## Crystals that contain cadmium: volume per atom and Young's modulus

The table lists the volume per atom and Young's modulus of 13 crystals that contain cadmium, calculated with PBEsol in VASP.

| crystal | structure | volume per atom (Å³) | Young's modulus (GPa) |
|---|---|---|---|
| MgCdO2 | Pmmn | 11.28 | 186 |
| Zn3CdO4 | R3m | 12.83 | 77 |
| Sr2CdSe2F2 | P-4m2 | 21.77 | 71 |
| AlCdPS | R3m | 22.22 | 81 |
| Cd2HgSeS2 | I-4m2 | 26.16 | 44 |
| GaInCdSe4 | P222 | 26.85 | 45 |
| BaCd2As2 | P-3m1 | 26.94 | 72 |
| Cd4Se3S | P-4m2 | 27.34 | 43 |
| CdSnTeSe | Pmm2 | 27.66 | 51 |
| Cd5HgSe6 | P31m | 28.38 | 40 |
| HgCdSe2 | P-4m2 | 28.63 | 40 |
| Mg2Zn2CdTe5 | Imm2 | 31.32 | 42 |
| Cd3Te2Se | Imm2 | 32.11 | 40 |

The largest volume per atom belongs to Cd3Te2Se (32.11 Å³) and the smallest to MgCdO2 (11.28 Å³). Crystals with a higher Young's modulus mostly have a smaller volume per atom. Compare BaCd2As2 with Cd2HgSeS2: the Young's modulus is 72 GPa and 44 GPa respectively, so BaCd2As2 has the higher Young's modulus, yet its volume per atom is larger (26.94 Å³ against 26.16 Å³). The tendency also fails for Mg2Zn2CdTe5 and Cd5HgSe6. Although Mg2Zn2CdTe5 has the higher Young's modulus of the two (42 GPa, against 40 GPa for Cd5HgSe6), its volume per atom is larger: 31.32 Å³ as opposed to 28.38 Å³. Crystals that contain tellurium (3 of them) have an average volume per atom of 30.36 Å³, and the others one of 23.24 Å³.